For 12 crystals of three elements, the mean nearest-neighbour distance and linear thermal expansion coefficient at 300 K were calculated with PBEsol, using VASP 6.6.1, and are collected in the following table.

```
crystal                   mean nearest-neighbour distance (Å)  linear thermal expansion at 300 K (×10⁻⁶/K)
In2PN (R3m)                                             2.267                                          5.3
RbK3Br4 (Pm-3m)                                         3.320                                         40.0
HfSiO (P4/nmm)                                          2.207                                         11.3
Ba2BrN (R-3m)                                           2.948                                         16.7
Ti3AlN4 (Pm-3m)                                         2.091                                          7.3
Zr2TaB6 (R-3m)                                          2.024                                          4.9
Si2As2O (Cmc2_1)                                        1.944                                          4.5
MgScB4 (Pmmm)                                           2.011                                          6.6
CsK3F4 (Pm-3m)                                          2.768                                         38.9
RbTlO2 (R-3m)                                           2.456                                         15.3
YScS2 (P4/mmm)                                          2.663                                         12.7
KMgF3 (cubic perovskite)                                2.157                                         18.1
```

The largest linear thermal expansion coefficient at 300 K in the table is found for RbK3Br4 (40.0 ×10⁻⁶/K), and the smallest for Si2As2O (4.5 ×10⁻⁶/K). A tendency can be seen for the linear thermal expansion coefficient at 300 K to be larger where the mean nearest-neighbour distance is larger. This does not hold for YScS2 and KMgF3. The mean nearest-neighbour distance of YScS2 is larger (2.663 Å against 2.157 Å), but its linear thermal expansion coefficient at 300 K is smaller, at 12.7 ×10⁻⁶/K against 18.1 ×10⁻⁶/K.